## Densities of states near the Fermi level for a set of crystals of two elements

The table below lists the densities of states near the Fermi level of 10 crystals of two elements, calculated with r2SCAN in the unnamed code. Prior to these calculations, all structures had been relaxed using PBE. Unlike the other columns, the mean atomic mass is not obtained from the calculations but from the composition.

| crystal | structure | mean atomic mass (u) | DOS within 0.2 eV of the Fermi level (states/eV per atom) |
|---|---|---|---|
| FeO | NiAs type | 35.9 | 0.51 |
| Fe4Co | I4/m | 56.5 | 0.47 |
| CrSb2 | Pnnm | 98.5 | 0.25 |
| Al4Ni3 | C2/m | 40.6 | 0.49 |
| GaSn | Imm2 | 94.2 | 0.46 |
| Nb2W3 | Fmmm | 147.5 | 0.51 |
| WP | Pnma | 107.4 | 0.37 |
| TiPt8 | I4/mmm | 178.7 | 0.91 |
| V2O3 | R-3c | 30.0 | 0.55 |
| Ga3Pd7 | C2/m | 95.4 | 0.28 |

The density of states near the Fermi level ranges from 0.25 states/eV per atom for CrSb2 to 0.91 states/eV per atom for TiPt8. For these crystals, knowing the mean atomic mass gives little indication of the density of states near the Fermi level.